### Data brief: Fermi velocity and density of states near the Fermi level of crystals that contain platinum

Using FLEUR, WC calculations were carried out for 15 crystals that contain platinum. The table holds their calculated Fermi velocity and density of states near the Fermi level. All structures were taken from prior relaxations with PBEsol. Mean atomic masses were taken from the chemical formulas, not from the calculations.

```
crystal,structure,mean Fermi velocity (×10⁵ m/s),DOS within 0.2 eV of the Fermi level (states/eV per atom),mean atomic mass (u)
Pd3Pt,R-3m,3.05,1.956,128.59
PdPt3,Cu3Au type,3.26,1.721,172.91
FeCoPt,P3m1,2.74,1.187,103.29
TiCu2Pt,Heusler,2.90,1.104,92.51
CuAuPt2,Heusler,3.28,0.898,162.67
FeNiPdPt,Pmmm,3.18,0.861,104.01
Fe2PdPt,C2/m,3.56,0.815,103.30
AuPt,P4/mmm,5.02,0.803,196.03
LiFePt2,P4/mmm,3.62,0.751,113.24
TaGaPt2,Heusler,5.22,0.630,160.21
NiCu2Pt,C2/m,4.58,0.609,95.22
Ga2Pt,P4/mmm,6.98,0.511,111.51
ZrPt,Cmcm,4.54,0.432,143.15
Al2Pt,antifluorite,9.93,0.392,83.01
LiMg2Pt,Heusler,8.12,0.366,62.66
```

Where the density of states near the Fermi level was higher, the Fermi velocity was usually lower. TaGaPt2 and ZrPt went against this tendency. TaGaPt2 had the higher density of states near the Fermi level (0.630 states/eV per atom against 0.432 states/eV per atom), yet its Fermi velocity (5.22 ×10⁵ m/s) was higher than that of ZrPt (4.54 ×10⁵ m/s). The comparison of Pd3Pt with FeCoPt also went against the tendency: with the higher density of states near the Fermi level of the two (1.956 states/eV per atom against 1.187 states/eV per atom), Pd3Pt still had the higher Fermi velocity (3.05 ×10⁵ m/s against 2.74 ×10⁵ m/s).